## Results table: basal-plane lattice thermal conductivity at 300 K and mean nearest-neighbour distance of crystals that contain sodium

Calculated with PET-MAD-S 1.6 in UPET 0.3.1, the basal-plane lattice thermal conductivity at 300 K and mean nearest-neighbour distance of 13 crystals that contain sodium are collected in the table below.

```
crystal,basal-plane lattice thermal conductivity at 300 K (W/(m K)),mean nearest-neighbour distance (Å)
CsNaS (P4/nmm),1.7,3.0832
NaSrAs (P-62m),2.0,3.0826
RbNaS (P4/nmm),2.1,2.9973
NaInSe2 (R-3m),2.4,2.8329
NaSrP (P-62m),2.8,3.0126
NaMgAs (P4/nmm),2.8,2.7695
NaLaSe2 (R-3m),3.6,3.0299
NaAlO2 (P4_12_12),4.4,1.8892
Na2O (rutile),6.1,2.2733
NaYSe2 (R-3m),6.3,2.9097
NaTlO2 (R-3m),6.4,2.3405
NaNbS2 (P6_3/mmc),18.8,2.5808
NaNbO2 (P6_3/mmc),38.4,2.1957
```

Basal-plane lattice thermal conductivity at 300 K ranges from 1.7 W/(m K) for CsNaS up to 38.4 W/(m K) for NaNbO2. Crystals with a larger mean nearest-neighbour distance mostly have a lower basal-plane lattice thermal conductivity at 300 K, though not in every case. Against the tendency, NaNbS2 shows a larger mean nearest-neighbour distance than NaAlO2 (2.5808 Å vs. 1.8892 Å), while its basal-plane lattice thermal conductivity at 300 K is higher (18.8 W/(m K) vs. 4.4 W/(m K)). Likewise, NaLaSe2 shows a larger mean nearest-neighbour distance than NaInSe2 (3.0299 Å vs. 2.8329 Å), while its basal-plane lattice thermal conductivity at 300 K is higher (3.6 W/(m K) vs. 2.4 W/(m K)). Of the crystals in the table, 4 contain oxygen. Their mean basal-plane lattice thermal conductivity at 300 K is 13.8 W/(m K), compared with 4.7 W/(m K) for the remainder.